# Films with (11-20) faces: surface energy, mean nearest-neighbour distance and ionisation energy

The table below lists the surface energy, mean nearest-neighbour distance and ionisation energy of 10 films with (11-20) faces, calculated with PBE in VASP 6.6.1.

```
crystal            crystal structure    film  surface energy (J/m²)  mean nearest-neighbour distance (Å)  ionisation energy (eV)
Hg(11-20)                     P6/mmm   5.6 Å                  0.080                               3.3120                     4.3
Cs2O(11-20)                     R-3m  10.6 Å                  0.155                               2.7196                     2.1
SnPbTeSe(11-20)                  R3m   8.9 Å                  0.203                               2.8713                     4.6
NaS(11-20)                  P6_3/mmc  11.3 Å                  0.387                               2.4837                     4.2
Ga2In2AsP3(11-20)                R3m   4.1 Å                  0.410                               2.3911                     5.4
GaInP2(11-20)                    R3m   6.1 Å                  0.643                               2.4121                     5.3
NiAs2O6(11-20)                 P-31m   4.9 Å                  0.944                               1.8048                     7.1
MgZnO2(11-20)                    R3m   8.2 Å                  1.102                               1.9370                     5.5
ZnSiN2(11-20)                   P3m1   4.6 Å                  1.224                               1.7631                     5.6
AlN(11-20)                  wurtzite   9.4 Å                  2.224                               1.8516                     5.8
```

At 7.1 eV, the ionisation energy of NiAs2O6(11-20) is the highest listed here. The lowest value, 2.1 eV, is that of Cs2O(11-20). Crystals with a higher ionisation energy mostly have a smaller mean nearest-neighbour distance. Not every pair follows the pattern. For Hg(11-20) and Cs2O(11-20), the ionisation energies are 4.3 eV and 2.1 eV, so Hg(11-20) has the higher ionisation energy, yet the mean nearest-neighbour distances are 3.3120 Å and 2.7196 Å, and the mean nearest-neighbour distance of Hg(11-20) is the larger one. A further case of this kind is SnPbTeSe(11-20) compared with NaS(11-20). Although SnPbTeSe(11-20) has the higher ionisation energy of the two, at 4.6 eV against 4.2 eV, its mean nearest-neighbour distance is larger, at 2.8713 Å against 2.4837 Å.